Here the work function, surface energy and density of states near the Fermi level of 9 films with (001) faces are shown. Each value was calculated in GPAW, with PBE as the method.

<table>
<tr><th>crystal</th><th>crystal structure</th><th>film</th><th>work function (eV)</th><th>surface energy (J/m²)</th><th>DOS within 0.2 eV of the Fermi level (states/eV per atom)</th></tr>
<tr><td>Pt4Ir(001)</td><td>I4/m</td><td>5.9 Å</td><td>5.6</td><td>2.03</td><td>1.832</td></tr>
<tr><td>ScAu2(001)</td><td>I4/mmm</td><td>8.8 Å</td><td>4.8</td><td>1.38</td><td>0.872</td></tr>
<tr><td>VCr2Te4(001)</td><td>C2/m</td><td>12.3 Å</td><td>4.8</td><td>0.78</td><td>0.537</td></tr>
<tr><td>HfTiSi4(001)</td><td>P2/c</td><td>9.1 Å</td><td>4.6</td><td>1.73</td><td>0.487</td></tr>
<tr><td>Ta2NbSi6(001)</td><td>C222</td><td>13.2 Å</td><td>4.2</td><td>2.38</td><td>0.680</td></tr>
<tr><td>CrTe(001)</td><td>rock salt</td><td>14.3 Å</td><td>4.2</td><td>0.33</td><td>0.520</td></tr>
<tr><td>W(001)</td><td>bcc</td><td>11.2 Å</td><td>4.1</td><td>4.01</td><td>0.867</td></tr>
<tr><td>HfC(001)</td><td>rock salt</td><td>9.3 Å</td><td>4.0</td><td>1.75</td><td>0.150</td></tr>
<tr><td>NbC(001)</td><td>rock salt</td><td>9.0 Å</td><td>3.6</td><td>1.43</td><td>0.393</td></tr>
</table>

The lowest density of states near the Fermi level in this set, 0.150 states/eV per atom, belongs to HfC(001), and the highest density of states near the Fermi level, 1.832 states/eV per atom, belongs to Pt4Ir(001). As a rule, crystals with a larger work function are seen to have a higher density of states near the Fermi level as well, although there are exceptions. The trend does not hold everywhere. Compared with W(001), HfTiSi4(001) has a larger work function (4.6 eV against 4.1 eV), but its density of states near the Fermi level is lower (0.487 states/eV per atom against 0.867 states/eV per atom).